## Crystals of three elements: density, mean nearest-neighbour distance and formation energy

The density, mean nearest-neighbour distance and formation energy of 16 crystals of three elements were calculated with vdW-DF-cx in SIESTA 5.4.2 and are gathered in the table that follows. Unlike the other columns, the mean atomic mass comes from the formula alone and not from the calculations.

```
crystal,mean atomic mass (u),density (g/cm³),mean nearest-neighbour distance (Å),formation energy (eV/atom)
K2MgF4 (I4/mmm),25.50,2.758,2.1993,-3.323
GaInS2 (P-6m2),62.17,4.313,2.4618,-0.736
Mg5Zn2Se7 (Immm),57.51,4.641,2.7245,-1.109
NbNO (C2/m),40.97,5.017,1.9367,-2.029
CuAg3Br4 (P-43m),88.35,5.227,2.5461,-0.411
Li2TlSe2 (I4/mmm),75.24,5.564,2.7691,-0.798
GaCuI4 (C2/m),106.81,5.744,2.8256,-0.687
In2TeSe (Fmmm),109.05,6.008,2.9229,-0.383
Hf3Se2S4 (P-3m1),91.29,6.705,2.5848,-1.678
NiAgSn8 (C222),111.62,7.572,2.7458,-0.054
CoAgSn8 (C222),111.65,7.644,2.7200,-0.023
Ge2Pb3C (I-4m2),129.81,7.691,2.5863,0.819
RuPbO4 (Cmmm),62.04,7.973,2.0123,-0.964
InWO4 (Cmmm),60.44,8.156,1.9901,-1.902
Al3Cu3Ir2 (C2/m),82.00,10.369,2.4732,-0.429
HfMoN2 (P-6m2),75.61,11.704,2.1931,-1.253
```

Sorting the table by mean atomic mass shows the formation energy changing in the same direction in most cases, if not in all. Not every pair follows it, however. For Hf3Se2S4 the mean atomic mass is 91.29 u and for GaInS2 it is 62.17 u, so Hf3Se2S4 has the higher mean atomic mass, but its formation energy of −1.678 eV/atom is lower than the −0.736 eV/atom found for GaInS2. Of the crystals in the table, Ge2Pb3C has the highest formation energy, at 0.819 eV/atom, and K2MgF4 has the lowest, at −3.323 eV/atom.